Calculated mean nearest-neighbour distances of crystals that contain oxygen

The table lists the mean nearest-neighbour distances of 13 crystals that contain oxygen, calculated with MACE-MPA-0 in MACE. The mean atomic mass is not a calculated result but follows from the formula.

| crystal | mean nearest-neighbour distance (Å) | mean atomic mass (u) |
|---|---|---|
| Sr3Ir2O7 (I4/mmm) | 2.147 | 63.3 |
| CaBi2O6 (Pmn2_1) | 2.157 | 61.6 |
| Sc3Ta2N3O4 (I-4m2) | 2.033 | 50.2 |
| LaNbO4 (Pmc2_1) | 2.071 | 49.3 |
| SrCaSn2O6 (Pmma) | 2.150 | 46.1 |
| VCdO3 (Cmcm) | 1.901 | 42.3 |
| Ca6SiSnO2 (P4/mmm) | 2.608 | 41.9 |
| Mg2Zn2SnO5 (R3m) | 2.028 | 37.8 |
| SiGe2SnO8 (Pmm2) | 1.863 | 35.0 |
| MgZrO3 (P4mm) | 2.029 | 32.7 |
| Mg3P2O8 (R-3m) | 1.655 | 20.2 |
| NiH2SO5 (C2/c) | 1.390 | 19.2 |
| Li2SO (P6_3mc) | 2.013 | 15.5 |

In most cases, the crystals with the larger mean nearest-neighbour distance also have the higher mean atomic mass. Compare Ca6SiSnO2 with Sc3Ta2N3O4: mean nearest-neighbour distance 2.608 Å against 2.033 Å, mean atomic mass 41.9 u against 50.2 u. The mean nearest-neighbour distance of Ca6SiSnO2 is larger, and still its mean atomic mass is lower.

MgZrO3 is a further exception: its mean nearest-neighbour distance is larger than that of VCdO3 (2.029 Å against 1.901 Å), yet its mean atomic mass is lower (32.7 u against 42.3 u). Similar mean nearest-neighbour distance does not mean similar mean atomic mass: Mg2Zn2SnO5 and Li2SO have 2.028 Å and 2.013 Å, but 37.8 u and 15.5 u. Of all entries, Ca6SiSnO2 has the largest mean nearest-neighbour distance (2.608 Å) and NiH2SO5 the smallest (1.390 Å).